### Density, mean nearest-neighbour distance and formation energy of crystals of space group Cmmm

For 11 crystals of space group Cmmm the density, mean nearest-neighbour distance and formation energy were computed with PET-OMat-S, using UPET 0.3.1, and the results are listed below.

| crystal | density (g/cm³) | mean nearest-neighbour distance (Å) | formation energy (eV/atom) |
|---|---|---|---|
| Mg2NiH4 | 2.8 | 1.7346 | −0.1682 |
| InAlN2 | 6.5 | 2.1273 | −0.3276 |
| Zr2GaInN4 | 7.2 | 2.2645 | −0.6931 |
| FeNi | 8.5 | 2.4998 | −0.0327 |
| NbBiSe4 | 5.9 | 2.6387 | −0.3387 |
| MnZn3 | 7.5 | 2.6784 | 0.0065 |
| Zr2InCdNi | 7.8 | 2.6900 | −0.3051 |
| CaMgHfGe2 | 6.2 | 2.7397 | −0.4744 |
| Al3Cu | 4.0 | 2.7513 | −0.0464 |
| MnAu5 | 16.5 | 2.8626 | −0.0708 |
| CdSn2Pb3Se6 | 7.1 | 2.9572 | −0.4978 |

The formation energy is highest for MnZn3, with 0.0065 eV/atom, and lowest for Zr2GaInN4, with −0.6931 eV/atom. I could not see any consistent connection between the formation energies and the densities in this set. It is worth remembering that a calculation of this type cannot say whether a crystal can be made. Some of the ones listed here exist only on paper.